### Grüneisen parameter, Poisson's ratio, transverse speed of sound and elastic constant C12 for a set of crystals of three elements

Calculations with PET-OMAD-S in UPET 0.3.1 were performed for 9 crystals of three elements, and the resulting Grüneisen parameter, Poisson's ratio, transverse speed of sound and elastic constant C12 are collected in the table below.

```
crystal                Grüneisen parameter at 300 K  Poisson's ratio  transverse speed of sound (km/s)  C12 (GPa)
SnPbTe2 (R-3m)                                 3.02            0.267                             1.713      17.91
LiZnAs (half-Heusler)                          1.36            0.210                             2.935      34.75
Al4AsP3 (P3m1)                                 0.35            0.290                             3.794      60.45
B3PN2 (I-4m2)                                  0.95            0.154                             8.360      74.07
Ti3InN (Pm-3m)                                 1.61            0.357                             2.703     117.47
ScAlPd2 (Heusler)                              2.27            0.380                             2.146     118.17
TaVN2 (P-6m2)                                  1.58            0.219                             4.375     159.34
ZrTi2C3 (I4/mmm)                               1.65            0.228                             5.275     169.89
RuWGe2 (Heusler)                               2.74            0.379                             2.145     174.49
```

SnPbTe2 is found to have the largest Grüneisen parameter in the table (3.02), while Al4AsP3 has the smallest (0.35). As a rule, the crystals with the larger Grüneisen parameter are those with the lower transverse speed of sound. An exception is found in ZrTi2C3 and LiZnAs: ZrTi2C3 has the larger Grüneisen parameter of the two (1.65 against 1.36), yet its transverse speed of sound is higher than that of LiZnAs (5.275 km/s against 2.935 km/s).